The table below summarises the mean nearest-neighbour distance, band gap and ionisation energy of 6 films with (11-20) faces. All values were obtained from r2SCAN calculations performed in the unnamed plane-wave code.

```
crystal           crystal structure                    film  mean nearest-neighbour distance (Å)  band gap (eV)  ionisation energy (eV)
NaNbO3(11-20)                   R3c                   5.5 Å                               1.9685          3.786                   6.069
Al4SiC2(11-20)                    –  7 Å, Si at the surface                               2.0286          0.490                   4.217
Sr2ScBiO6(11-20)                R-3                  11.6 Å                               2.1195          1.637                   6.185
HgGeS(11-20)                   P3m1                   7.1 Å                               2.4972          1.365                   5.515
AlGaBi2(11-20)                 P3m1                   8.9 Å                               2.7288          0.893                   4.631
Sb(11-20)                      R-3m                   6.6 Å                               2.7732          0.389                   4.827
```

A larger band gap is, for the most part, accompanied by a higher ionisation energy. Comparing NaNbO3(11-20) with Sr2ScBiO6(11-20) illustrates a departure from the trend. With a band gap of 3.786 eV against 1.637 eV, NaNbO3(11-20) might be expected to follow the pattern, yet its ionisation energy of 6.069 eV is lower than the 6.185 eV found for Sr2ScBiO6(11-20). Values of the band gap range from 0.389 eV for Sb(11-20) to 3.786 eV for NaNbO3(11-20).